### Data on arsenic interstitials in crystals that contain arsenic: defect formation energy and maximum shift of a host atom

The table below gives the defect formation energy and maximum shift of a host atom of 8 arsenic interstitials in crystals that contain arsenic, calculated with PBEsol in the unnamed plane-wave code.

| crystal | crystal structure | defect | defect formation energy (eV) | max. shift of a host atom (Å) |
|---|---|---|---|---|
| Ti4As3 | I-43d | As interstitial, cell of 29 atoms | 4.7 | 0.796 |
| CaFe2As2 | I4/mmm | As interstitial, cell of 26 atoms | 4.5 | 0.587 |
| ZrPdAs | P-62m | As interstitial, cell of 28 atoms | 3.4 | 1.232 |
| AlGa5As3P3 | Pm | As interstitial, cell of 25 atoms | 3.3 | 1.123 |
| InAs | zinc blende | As interstitial, cell of 33 atoms | 2.6 | 1.375 |
| GaInAs2 | P3m1 | As interstitial, cell of 37 atoms | 2.1 | 1.389 |
| Ga6InSb5As2 | R3m | As interstitial, cell of 43 atoms | 1.9 | 1.517 |
| Ba2ZnAsN | P2_1/m | As interstitial, cell of 31 atoms | 1.4 | 1.713 |

Of the crystals listed, the As interstitial in Ti4As3 has the highest defect formation energy (4.7 eV) and the As interstitial in Ba2ZnAsN the lowest defect formation energy (1.4 eV). Where the maximum shift of a host atom is larger, the defect formation energy is generally lower. One departure from the tendency involves the As interstitial in Ti4As3 and the As interstitial in CaFe2As2. Although the As interstitial in Ti4As3 has the larger maximum shift of a host atom of the two, at 0.796 Å against 0.587 Å, its defect formation energy of 4.7 eV is higher than the 4.5 eV of the As interstitial in CaFe2As2. The 3 crystals that contain indium have a mean defect formation energy of 2.2 eV, against 3.5 eV for the rest. All defects are taken to be neutral, with energies referred to exchange of atoms with the pure elements.